This table holds calculated volume per atom, density and minimum direct gap for 12 crystals of space group I-4m2. The calculations used r2SCAN and were run in VASP 6.6.1. The mean atomic mass column is derived from the formulas, not from the calculations.

| crystal | volume per atom (Å³) | density (g/cm³) | minimum direct gap (eV) | mean atomic mass (u) |
|---|---|---|---|---|
| Al2GaN3 | 10.7 | 4.3 | 3.788 | 28 |
| Mg3Hg2S5 | 23.9 | 4.4 | 1.371 | 63 |
| ZrSiO4 | 11.4 | 4.4 | 3.826 | 31 |
| LiLaSb2O7 | 13.6 | 5.6 | 0.762 | 46 |
| Al2BP3 | 17.4 | 2.5 | 1.353 | 26 |
| Si4Ge | 20.6 | 3.0 | 0.708 | 37 |
| YNbSi2O8 | 11.1 | 4.6 | 3.163 | 30 |
| Mg5TeSe4 | 27.6 | 3.4 | 2.685 | 57 |
| Mg4CdO5 | 12.7 | 3.8 | 2.350 | 29 |
| Al3Sb2P | 26.2 | 3.8 | 1.190 | 59 |
| HfSi2C3 | 12.1 | 6.2 | 0.622 | 45 |
| CsNaPdI2Br4 | 34.8 | 4.4 | 0.849 | 93 |

The volume per atom is largest for CsNaPdI2Br4 (34.8 Å³) and smallest for Al2GaN3 (10.7 Å³). The mean atomic mass and the volume per atom tend to move together in this set: crystals with a higher mean atomic mass usually have a larger volume per atom. Against this trend, ZrSiO4 has a volume per atom of 11.4 Å³, which is smaller than the 17.4 Å³ of Al2BP3, although its mean atomic mass of 31 u is higher than the 26 u of Al2BP3.